**Calculated band gap and effective electron mass for crystals of three elements**

The table lists band gap and effective electron mass for 11 crystals of three elements, calculated with rSCAN in GPAW 26.7.0. All crystals were first relaxed with r2SCAN, and the calculations were then performed on the relaxed structures. The mean atomic mass is not a result of the calculations, but follows directly from the chemical formula.

```
crystal	band gap (eV)	electron mass (mₑ)	mean atomic mass (u)
MnCdSe2 (Cm)	1.4	0.169	81.3
Hf3Ge3N8 (P-6)	2.0	0.331	61.8
Al4SbAs3 (Pmm2)	1.2	0.250	56.8
NaLi3I4 (Pm-3m)	4.8	0.312	68.9
KGeI3 (R3m)	1.3	0.406	98.5
Ag3AsO3 (R3c)	2.1	1.012	63.8
YIn5N6 (P-3m1)	0.8	0.116	62.3
PbZrO3 (P4mm)	2.6	0.335	69.3
CsK3F4 (Pm-3m)	5.7	0.516	40.8
CsPbCl3 (cubic perovskite)	2.4	0.280	89.3
Ga4SbAs3 (Pmm2)	0.5	0.039	78.2
```

Of all the entries, Ag3AsO3 reaches the largest effective electron mass and Ga4SbAs3 the smallest, with 1.012 mₑ and 0.039 mₑ respectively. On the whole, band gap and effective electron mass rise together in this table: where the band gap is larger, the effective electron mass is mostly larger too. The tendency does not hold for CsPbCl3 and KGeI3. Although the band gap of CsPbCl3 is larger (2.4 eV compared with 1.3 eV), its effective electron mass of 0.280 mₑ is smaller than the 0.406 mₑ of KGeI3.